Below are minimum optical phonon frequency, density, volume per atom and maximum zone-centre phonon frequency without LO shift of 17 crystals that contain germanium. All values come from PET-OMat-S+D3(BJ) calculations run in UPET 0.3.1.

| crystal | min. optical phonon at Γ (cm⁻¹) | density (g/cm³) | volume per atom (Å³) | max. phonon at Γ, no LO shift (cm⁻¹) |
|---|---|---|---|---|
| MgGeN2 (R-3m) | 215.5 | 5.5 | 9.42 | 692 |
| SiGeN2 (P3m1) | 145.0 | 4.1 | 12.96 | 888 |
| GeSiC2 (P6_3mc) | 121.5 | 4.7 | 11.08 | 889 |
| GeO2 (P4_2/mnm) | 113.8 | 6.0 | 9.59 | 801 |
| ZrGe5N8 (R-3m) | 84.6 | 6.3 | 10.72 | 821 |
| Hf3Si6Ge3N16 (P1) | 81.3 | 5.5 | 12.30 | 995 |
| Zr2Pt2SiGe (R3m) | 76.2 | 9.8 | 18.97 | 294 |
| SiGeP2 (P3m1) | 73.5 | 3.0 | 22.81 | 507 |
| LiGeBSe4 (I-4) | 71.4 | 4.4 | 21.93 | 585 |
| Hf5GeN8 (Pm) | 67.7 | 8.4 | 15.18 | 873 |
| SiGe5P8 (Cc) | 54.3 | 3.7 | 20.70 | 515 |
| GeSn2Se5S (Cm) | 52.1 | 5.6 | 24.14 | 293 |
| ZnCu2GeTe4 (I-42m) | 46.7 | 6.0 | 26.73 | 226 |
| GePbAs2 (R3m) | 39.0 | 5.9 | 30.15 | 281 |
| Na3LiGe4 (Pnma) | 30.1 | 3.4 | 22.42 | 488 |
| GeSn5N8 (Pm) | −143.7 | 5.9 | 15.64 | 794 |
| WGeO5 (I4mm) | −180.0 | 4.8 | 16.52 | 1029 |

The maximum zone-centre phonon frequency without LO shift spans 226 cm⁻¹ (ZnCu2GeTe4) to 1029 cm⁻¹ (WGeO5). As a rule, though not without exceptions, a crystal with a higher maximum zone-centre phonon frequency without LO shift has a smaller volume per atom. Not every pair follows this. For WGeO5 the maximum zone-centre phonon frequency without LO shift is 1029 cm⁻¹, for MgGeN2 it is 692 cm⁻¹, yet the volume per atom of WGeO5, at 16.52 Å³, is larger than the 9.42 Å³ of MgGeN2. Averaged over the 6 crystals that contain nitrogen, the maximum zone-centre phonon frequency without LO shift is 844 cm⁻¹, against 537 cm⁻¹ for the remaining ones.

Imaginary frequencies appear in the table as negative values, and their presence means the structure is not stable in this form.